## Table of minimum direct gaps for crystals that contain tellurium

The following table covers 10 crystals that contain tellurium. The minimum direct gaps given there were calculated in CP2K with PBE. I should add that the mean atomic mass comes from the formula, not from the calculations.

```
crystal,structure,mean atomic mass (u),minimum direct gap (eV)
Li3NbTe4O12,P1,40.81,3.10
TeO2,P2_12_12_1,53.20,3.05
Y2TeS2,I4_1md,73.91,1.72
Mg5Te3Se2,R3m,66.23,1.71
Sr2NiTeO6,C2/m,45.75,0.97
Ba2YInTe5,Cmc2_1,124.04,0.70
CdHgTeS,P2,118.16,0.39
Cd5Te4Se,R3m,115.14,0.33
Ge2SnTe3,Cm,107.80,0.26
Cd3Te2Se,P3m1,111.90,0.21
```

The minimum direct gap and the mean atomic mass tend to move in opposite directions: crystals with a larger minimum direct gap mostly show a lower mean atomic mass. An exception can be seen in Ba2YInTe5, whose minimum direct gap (0.70 eV) is larger than that of Ge2SnTe3 (0.26 eV), while its mean atomic mass (124.04 u) is higher than that of Ge2SnTe3 (107.80 u).

Taking separately the 3 crystals that contain oxygen, I find a mean minimum direct gap of 2.37 eV, compared with 0.76 eV for the other crystals. In the table, Li3NbTe4O12 has the largest minimum direct gap and Cd3Te2Se the smallest minimum direct gap, with values of 3.10 eV and 0.21 eV respectively.